Below you will find 7 crystals of three elements. Their maximum atomic spin moment and band gap were calculated with PBEsol+U, and SIESTA 5.4.2 was the program used. As a preparation step, all crystal structures were relaxed with PBEsol. The column with the mean atomic mass is worked out from the formula and is not an output of the calculations.

| crystal | structure | max. spin moment of an atom (μB) | band gap (eV) | mean atomic mass (u) |
|---|---|---|---|---|
| BaMnO3 | P6_3/mmc | 2.950 | 1.462 | 48.05 |
| Fe3PO7 | R3m | 4.240 | 1.554 | 28.23 |
| CuSeO4 | Cmcm | 0.741 | 0.405 | 34.42 |
| Li2MnO2 | P-3m1 | 4.555 | 2.610 | 20.16 |
| NaFeO2 | C2/m | 4.168 | 1.252 | 27.71 |
| KVF3 | cubic perovskite | 2.709 | 1.821 | 29.41 |
| Li2MnF5 | C2/c | 3.693 | 1.937 | 20.48 |

A quick scan shows that the maximum atomic spin moment ranges from 0.741 μB for CuSeO4 up to 4.555 μB for Li2MnO2. Next, compare mean atomic mass and maximum atomic spin moment. In this table, a higher mean atomic mass usually goes along with a smaller maximum atomic spin moment. Exceptions do occur, such as Fe3PO7 compared with Li2MnF5. With 28.23 u against 20.48 u, Fe3PO7 has the higher mean atomic mass, but its maximum atomic spin moment (4.240 μB) is larger than that of Li2MnF5 (3.693 μB).